Point defects in crystals that contain gallium: distance to the site's neighbours and change in volume per atom

Each row of the table is one of 9 point defects in crystals that contain gallium. The columns give the distance to the site's neighbours and change in volume per atom. These are results of PET-MAD-S 1.6 calculations in UPET.

```
crystal      crystal structure                      defect  mean distance to neighbours (Å)  change in volume (%)
GaMo3                    Pm-3n                    12.5% Zn                           2.7644                 -0.19
GaIn3Sb4                    Cm                     12.5% S                           2.6703                 -2.51
Ga3Te4                   Fd-3m                    16.7% Zn                           2.6500                 -1.80
GaSb               zinc blende  Se-doped, cell of 32 atoms                           2.6385                 -0.44
Al3Ga3As4P2                 Cm                    11.1% Hg                           2.5728                  1.11
Ga2SbAs                    R3m                      25% Sn                           2.5718                 -0.12
AlGa2InSb4                P3m1  Ge-doped, cell of 32 atoms                           2.4858                 -1.55
Ga4SbAs2N                 Pmm2  Cd-doped, cell of 32 atoms                           2.4461                  1.14
GaInO3                    C2/m                     8.33% F                           1.9213                  1.43
```

GaMo3 with 12.5% Zn has the largest distance to the site's neighbours, with 2.7644 Å. GaInO3 with 8.33% F has the smallest, with 1.9213 Å. As a rule, a larger change in volume per atom goes with a smaller distance to the site's neighbours in this table. Compare GaMo3 with 12.5% Zn with Ga3Te4 with 16.7% Zn. GaMo3 with 12.5% Zn has a change in volume per atom of -0.19 %, Ga3Te4 with 16.7% Zn one of -1.80 %. Still, GaMo3 with 12.5% Zn has a larger distance to the site's neighbours, with 2.7644 Å against 2.6500 Å. 3 crystals in the table contain indium. Their mean distance to the site's neighbours is 2.3591 Å. The mean for the others is 2.6073 Å.